This brief covers 6 films with (010) faces that contain germanium. For each, it gives density of states near the Fermi level and work function. The values come from LDA calculations run in CP2K. The geometries are PBEsol-relaxed.

| crystal | crystal structure | film | DOS within 0.2 eV of the Fermi level (states/eV per atom) | work function (eV) |
|---|---|---|---|---|
| Ti2SiGe(010) | P2_1/m | 9.1 Å | 0.55 | 4.1 |
| Ni2SiGe(010) | P2_1/m | 10.1 Å | 0.40 | 4.7 |
| Si4GeC(010) | Imm2 | 7.2 Å | 0.23 | 4.9 |
| Ni2Ge(010) | Pnma | 3.8 Å | 1.11 | 4.8 |
| Si3Ge4C(010) | Cm | 7.5 Å | 0.13 | 4.6 |
| CoNiSiGe(010) | P2_1/m | 6.5 Å | 0.72 | 4.6 |

No crystal here exceeds Ni2Ge(010) in density of states near the Fermi level, at 1.11 states/eV per atom. None falls below Si3Ge4C(010), at 0.13 states/eV per atom. Knowing the work function of a crystal here says little about its density of states near the Fermi level. Split the table by whether the crystals contain nickel. The 3 that do average 0.74 states/eV per atom in density of states near the Fermi level. The rest average 0.30 states/eV per atom.